### Computed gap between filled and empty levels and outward shift of the neighbours for point defects in crystals that contain selenium

Using VASP 6.6.1, the gap between filled and empty levels and outward shift of the neighbours were calculated at the PBEsol level for 11 point defects in crystals that contain selenium, and the values are summarised in the following table.

\begin{tabular}{lrrrr}
\hline
crystal & crystal structure & defect & gap between filled and empty levels (eV) & mean outward shift of neighbours (Å) \\
\hline
Zn3Cd3SeS5 & P3m1 & Cd vacancy (site 1 of 3), cell of 35 atoms & 0.00 & -0.194 \\
Cd2TeSe & P-4m2 & Cd-on-Te antisite, cell of 32 atoms & 0.61 & -0.136 \\
Zn5Se2S3 & R3m & Se-on-S antisite (site 2 of 3), cell of 30 atoms & 1.44 & 0.087 \\
Hg4Te3Se & P-43m & Se-on-Hg antisite, cell of 32 atoms & 0.03 & 0.050 \\
Hg4SeS3 & P-43m & Hg vacancy, cell of 31 atoms & 0.00 & -0.207 \\
MgZn3Se2S2 & Amm2 & Se-on-Mg antisite, cell of 32 atoms & 0.93 & 0.077 \\
Pt3Se4S2 & C2/m & Pt vacancy (site 1 of 2), cell of 26 atoms & 0.00 & 0.131 \\
LiAgSe & P2\_1 & Ag-on-Li antisite (4-fold site), cell of 24 atoms & 0.15 & 0.091 \\
Zn6TeSe4S & P3m1 & Se vacancy (site 3 of 4), cell of 35 atoms & 0.43 & -0.284 \\
Y2Se2S & P-6m2 & Se-on-S antisite, −1\% biaxial strain in the (0001) plane, cell of 35 atoms & 0.71 & 0.093 \\
In2Se3 & P6\_1 & Se vacancy (site 1 of 3), cell of 29 atoms & 1.03 & -0.157 \\
\hline
\end{tabular}

The outward shift of the neighbours gives no useful indication of the gap between filled and empty levels for the crystals listed here. The Pt vacancy in Pt3Se4S2 shows the largest outward shift of the neighbours (0.131 Å) and the Se vacancy in Zn6TeSe4S the smallest (-0.284 Å).